## Band gap, mean nearest-neighbour distance, ionisation energy and surface energy of films that contain arsenic

The values of band gap, mean nearest-neighbour distance, ionisation energy and surface energy shown here for 11 films that contain arsenic were obtained from calculations with PBE, run in the unnamed plane-wave code.

| crystal | crystal structure | film | band gap (eV) | mean nearest-neighbour distance (Å) | ionisation energy (eV) | surface energy (J/m²) |
|---|---|---|---|---|---|---|
| GaInAsP(010) | Cm | 4.1 Å | 1.940 | 2.3999 | 5.523 | 0.370 |
| Ga2In3As2P3(010) | Cm | 6.2 Å | 0.565 | 2.4627 | 5.113 | 0.577 |
| GaInAs2(11-20) | P3m1 | 8.4 Å | 1.119 | 2.5165 | 5.109 | 0.375 |
| Ga2InAs3(100) | Imm2 | 8.2 Å | 1.001 | 2.5041 | 4.936 | 0.490 |
| Al5As3P2(11-20) | R3m | 4.0 Å | 2.066 | 2.3612 | 5.783 | 0.606 |
| Al3AsN2(100) | Imm2 | 9.9 Å | 1.353 | 1.9706 | 5.157 | 0.824 |
| Al3As2P(11-20) | P3m1 | 10.0 Å | 0.881 | 2.4076 | 5.432 | 0.753 |
| InAs(110) | zinc blende | 6.5 Å | 0.552 | 2.6680 | 4.908 | 0.483 |
| Al4BiSbAs2(11-20) | R3m | 8.5 Å | 0.787 | 2.5336 | 4.816 | 0.463 |
| Ga6Sb2AsP3(100) | C2 | 12.3 Å | 0.840 | 2.4395 | 4.868 | 0.483 |
| Ga2AsN(11-20) | R3m | 3.6 Å | 1.900 | 2.0115 | 5.407 | 0.120 |

In surface energy, the table spans from Ga2AsN(11-20), at 0.120 J/m², up to Al3AsN2(100), at 0.824 J/m². No clear connection between mean nearest-neighbour distance and surface energy can be seen among these crystals. GaInAsP(010) and Al3As2P(11-20) have nearly the same mean nearest-neighbour distance (2.3999 Å and 2.4076 Å), yet their surface energies differ clearly: 0.370 J/m² and 0.753 J/m². Averaged over the 4 crystals that contain aluminium, the surface energy is 0.661 J/m², while the remaining crystals average 0.414 J/m².